**Electron mean free path at 300 K, electron–phonon coupling constant and formation energy of crystals that contain iridium**

For 11 crystals that contain iridium, we calculated the electron mean free path at 300 K, electron–phonon coupling constant and formation energy with r2SCAN, using the unnamed plane-wave code, and collect the results here.

```
crystal   structure  electron mean free path at 300 K (nm)  electron–phonon coupling λ  formation energy (eV/atom)
IrRuO4      P-42_1m                                   11.1                       0.220                      -1.079
Al2Ir         P-62m                                   20.5                       0.198                      -0.832
Al4CuIr5     P4/mmm                                   41.2                       0.209                      -0.822
NbIr3      P6_3/mmc                                   17.7                       0.229                      -0.678
VIr3       P6_3/mmc                                   13.0                       0.252                      -0.550
Ta3Ir         Pm-3n                                   11.9                       0.215                      -0.536
Ta7Ir          Pm-3                                    2.5                       0.687                      -0.260
AlIr7         Fm-3m                                    7.8                       0.422                      -0.243
IrMo7          Pm-3                                    3.3                       0.761                      -0.016
IrW7           Pm-3                                    3.4                       0.743                       0.034
CuIr3         P-6m2                                    3.9                       0.531                       0.108
```

The highest formation energy in the table belongs to CuIr3 (0.108 eV/atom), the lowest to IrRuO4 (-1.079 eV/atom). Looking across the table, formation energy and electron–phonon coupling constant mostly move together, a higher formation energy usually meaning a larger electron–phonon coupling constant. Al4CuIr5 runs against this trend: its formation energy is higher than that of IrRuO4 (-0.822 eV/atom against -1.079 eV/atom), yet its electron–phonon coupling constant, at 0.209, is smaller than the 0.220 of IrRuO4.